### Crystals of three elements compared by transverse speed of sound, shear modulus and density

Calculated values of transverse speed of sound, shear modulus and density are tabulated for 14 crystals of three elements. The method is PET-OMAD-S and the program UPET. The mean atomic mass is not a calculated result. It follows from the formula.

```
crystal,transverse speed of sound (km/s),shear modulus (GPa),density (g/cm³),mean atomic mass (u)
PtBiSe (P2_13),1.71,35.1,12.0,161
TiInAu (half-Heusler),2.31,52.1,9.8,120
Cd4Te3Se (Cm),1.51,13.1,5.8,114
Ag3PdSn4 (P2/m),1.36,16.0,8.6,113
GaIn3Sb4 (P-43m),1.94,21.3,5.7,113
NbWMo5 (Fmm2),2.79,89.2,11.5,108
La4PSe3 (Pm-3m),1.85,21.5,6.3,103
Sn2AsP (P4/mmm),2.38,36.3,6.4,86
Cu8SbAs3 (Amm2),1.86,28.6,8.3,71
CsRb2Cl3 (P-3m1),1.68,10.4,3.7,68
LaY3Al8 (P-4m2),3.43,49.9,4.2,52
Hf3TiH8 (I4/mmm),1.37,18.9,10.1,49
TaVB4 (Immm),4.88,215.7,9.0,46
Sc2GeS4 (Cmme),3.60,45.1,3.5,42
```

The transverse speed of sound and the shear modulus tend to rise together. Compare GaIn3Sb4 with PtBiSe: the transverse speed of sound is 1.94 km/s and 1.71 km/s respectively, so GaIn3Sb4 has the higher transverse speed of sound, yet its shear modulus is lower (21.3 GPa against 35.1 GPa). Of all the entries, TaVB4 has the highest shear modulus, at 215.7 GPa. The lowest is that of CsRb2Cl3, at 10.4 GPa.